For 13 crystals that contain oxygen, the net spin moments per atom were calculated with r2SCAN, using VASP. The results are collected in the table that follows. The crystal structures used here had previously been relaxed with PBE+U. Mean atomic masses follow from the chemical formulas and are therefore not computed quantities.

| crystal | structure | mean atomic mass (u) | net moment per atom (μB) |
|---|---|---|---|
| NaV7O12 | R-3 | 28.58 | 0.600 |
| Rb2CoC2O6 | Fdd2 | 31.81 | 0.000 |
| V4CrFe3O16 | C2 | 28.30 | 0.083 |
| Ti2Fe4O9 | Cc | 30.87 | 0.000 |
| BaInCoO4 | P2_12_12_1 | 53.58 | 0.000 |
| MnSnAs2O8 | C2/c | 37.62 | 0.250 |
| Li4MnTeO6 | C2 | 25.52 | 0.000 |
| K2Mn6O13 | C2/m | 29.32 | 0.857 |
| Ba3LaCrO6 | R-3c | 63.54 | 0.273 |
| KMn11O17 | R3m | 31.57 | 1.517 |
| Na3Fe2O4 | Cmcm | 27.18 | 0.111 |
| VTlOF3 | P2_1 | 54.72 | 0.166 |
| YCoO3 | Pnma | 39.17 | 0.000 |

Knowing the net spin moment per atom of one of these crystals says little about its mean atomic mass. Averaged over the 4 crystals that contain manganese, the net spin moment per atom is 0.656 μB. For the remainder, the average is 0.137 μB.